**Calculated density of states near the Fermi level and mean nearest-neighbour distance for films with (110) faces that contain tellurium**

The table lists the density of states near the Fermi level and mean nearest-neighbour distance of 10 films with (110) faces that contain tellurium, all calculated with PBEsol in the unnamed plane-wave code.

```
crystal           crystal structure                     film  DOS within 0.2 eV of the Fermi level (states/eV per atom)  mean nearest-neighbour distance (Å)
In5TlTe3(110)                     –  12 Å, Tl at the surface                                                      0.365                                2.954
ThBaTe4(110)                   C2/m                   17.1 Å                                                      0.292                                3.092
Sc5GeTe4(110)                  I4/m                   12.9 Å                                                      0.639                                2.736
In5AgTe3(110)                     –  12 Å, Ag at the surface                                                      0.184                                2.884
In2Te(110)                     C2/m                   12.4 Å                                                      0.361                                2.960
Pd4As4TeSe3(110)                  –   9 Å, Te at the surface                                                      0.472                                2.466
ReMoTe2S2(110)                 Imm2                   15.1 Å                                                      0.307                                2.461
Cr3Te4(110)                    C2/m                    7.5 Å                                                      0.378                                2.632
La2BiTe(110)               I4_1/amd                    9.2 Å                                                      0.598                                3.173
Ag4TeSe5(110)                  I4/m                   18.5 Å                                                      0.461                                2.673
```

Of the crystals in the table, Sc5GeTe4(110) has the highest density of states near the Fermi level, at 0.639 states/eV per atom, while In5AgTe3(110) has the lowest, at 0.184 states/eV per atom. Sorting the crystals by density of states near the Fermi level leaves their mean nearest-neighbour distance without any recognisable pattern. Among the crystals, 3 contain indium. Their density of states near the Fermi level averages 0.303 states/eV per atom, while that of the others averages 0.450 states/eV per atom.